For 9 crystals with the zinc-blende structure, the longitudinal speed of sound, lattice parameter a, shear modulus and maximum zone-centre phonon frequency without LO shift were calculated with Stillinger-Weber, using LAMMPS, and are summarised in the table.

| crystal | longitudinal speed of sound (km/s) | a (Å) | shear modulus (GPa) | max. phonon at Γ, no LO shift (cm⁻¹) |
|---|---|---|---|---|
| GaN | 7.567 | 4.51 | 106 | 867 |
| CdS | 4.913 | 5.83 | 42 | 383 |
| CdSe | 4.072 | 6.05 | 31 | 260 |
| ZnSe | 4.324 | 5.67 | 27 | 338 |
| HgS | 3.622 | 5.86 | 24 | 349 |
| ZnS | 5.136 | 5.41 | 22 | 473 |
| ZnTe | 3.712 | 6.10 | 20 | 280 |
| HgSe | 3.050 | 6.08 | 19 | 216 |
| HgTe | 2.759 | 6.46 | 14 | 171 |

The lattice parameter a is largest for HgTe, with 6.46 Å, and smallest for GaN, with 4.51 Å. On the whole, the longitudinal speed of sound is lower where the lattice parameter a is larger, although the tendency is not strict. One departure from this is found for CdS compared with ZnSe. The lattice parameter a is larger for CdS (5.83 Å against 5.67 Å), but the longitudinal speed of sound is higher (4.913 km/s against 4.324 km/s). With one element moved down its group and the rest kept, the lattice parameter a grows step by step (ZnS 5.41 Å, CdS 5.83 Å, HgS 5.86 Å).